Collected here are the density and mean nearest-neighbour distance of 11 crystals that contain nitrogen, as obtained from vdW-DF-cx calculations in SIESTA. Derived from the formula alone, the mean atomic mass is not a calculated result.

```
crystal  structure  density (g/cm³)  mean nearest-neighbour distance (Å)  mean atomic mass (u)
Sr3CrN3     P6_3/m            4.446                                2.129                 50.98
NbN      rock salt            8.335                                2.200                 53.46
ZrN      rock salt            7.312                                2.286                 52.62
InBAsN       P-6m2            4.939                                2.029                 53.64
Ge2SiN4      I-42d            4.966                                1.788                 32.77
NbNO          C2/m            5.017                                1.937                 40.97
InB2N3          Cm            4.597                                1.650                 29.74
TaIN          P3m1            9.320                                2.368                107.29
ZnSnN2       P-6m2            5.870                                2.013                 53.03
AlGaPN        P3m1            3.698                                2.054                 35.42
HfMo3N4       C2/m           10.450                                2.177                 65.30
```

In most cases, a crystal with a higher density also has a higher mean atomic mass. An exception to the tendency is found in ZrN and InBAsN, where the density is higher for ZrN (7.312 g/cm³ versus 4.939 g/cm³) while the mean atomic mass of ZrN is lower (52.62 u versus 53.64 u). The lower density of InBAsN compared with ZrN, in spite of its heavier atoms, comes from the larger space each atom takes up. With a volume per atom of 18.034 Å³ against 11.949 Å³, the volume term outweighs the mass term. The density spans from 3.698 g/cm³ for AlGaPN up to 10.450 g/cm³ for HfMo3N4.